**Calculated lattice parameter a, effective hole mass and effective electron mass of crystals of space group R3c that contain oxygen**

The table below collects the calculated lattice parameter a, effective hole mass and effective electron mass of 6 crystals of space group R3c that contain oxygen, obtained with PBE in Quantum ESPRESSO 7.5.

\begin{tabular}{lrrr}
\hline
crystal & a (Å) & hole mass (mₑ) & electron mass (mₑ) \\
\hline
TiRuO3 & 4.8735 & 0.82 & 1.33 \\
AlGaO3 & 4.9394 & 1.55 & 0.32 \\
MgSiO3 & 4.8816 & 1.85 & 0.43 \\
ScInO3 & 5.4588 & 1.91 & 0.40 \\
CrGaO3 & 5.0525 & 3.00 & 1.85 \\
CrInO3 & 5.3057 & 3.17 & 0.38 \\
\hline
\end{tabular}

A larger lattice parameter a is, for the most part, accompanied by a larger effective hole mass. For AlGaO3, the lattice parameter a of 4.9394 Å exceeds the 4.8816 Å of MgSiO3, yet its effective hole mass is smaller, 1.55 mₑ against 1.85 mₑ, contrary to the trend. Although TiRuO3 and MgSiO3 are almost alike in lattice parameter a, at 4.8735 Å and 4.8816 Å, their effective hole masses of 0.82 mₑ and 1.85 mₑ are clearly apart. Of the crystals listed, ScInO3 has the largest lattice parameter a, 5.4588 Å, and TiRuO3 the smallest, 4.8735 Å.